Table of surface energy and mean nearest-neighbour distance for films with (110) faces that contain selenium

The surface energy and mean nearest-neighbour distance of 14 films with (110) faces that contain selenium were calculated with PET-MAD-S 1.6 in UPET and are tabulated below.

```
crystal          crystal structure    film  surface energy (J/m²)  mean nearest-neighbour distance (Å)
IrSnSe(110)                 P2_1/c   8.6 Å                  1.227                                 2.48
Pb2TeSe(110)                  P4mm   6.3 Å                  0.136                                 2.86
Pb5Te4Se(110)               I4/mmm  12.8 Å                  0.171                                 3.01
CsYHgSe3(110)                 Cmcm  12.2 Å                  0.331                                 2.82
ZnBeSe2(110)                 I-42d   9.7 Å                  0.489                                 2.25
ZnSe2(110)                    Pa-3   9.0 Å                  0.376                                 2.42
Sn4PbTe4Se(110)               I4mm   6.4 Å                  0.127                                 2.87
GeSe2(110)                   I-42d   8.5 Å                  0.488                                 2.29
MgSe(110)                rock salt  11.7 Å                  0.841                                 2.62
In2Se3(110)                   Imm2   3.9 Å                  0.339                                 2.52
AlAgSe2(110)                 I-42d  10.7 Å                  0.426                                 2.42
CdSe(110)                rock salt   8.0 Å                  0.540                                 2.66
Pb2SeS(110)                 P4/mmm   6.0 Å                  0.144                                 2.73
GaInSe2(110)                P4/mmm  11.5 Å                  0.257                                 2.73
```

Pb5Te4Se(110) has the largest mean nearest-neighbour distance in the table, at 3.01 Å, and ZnBeSe2(110) the smallest, at 2.25 Å. In most cases the surface energy is lower where the mean nearest-neighbour distance is larger. Although the mean nearest-neighbour distance of CdSe(110) is larger than that of ZnSe2(110) (2.66 Å against 2.42 Å), its surface energy is higher (0.540 J/m² against 0.376 J/m²).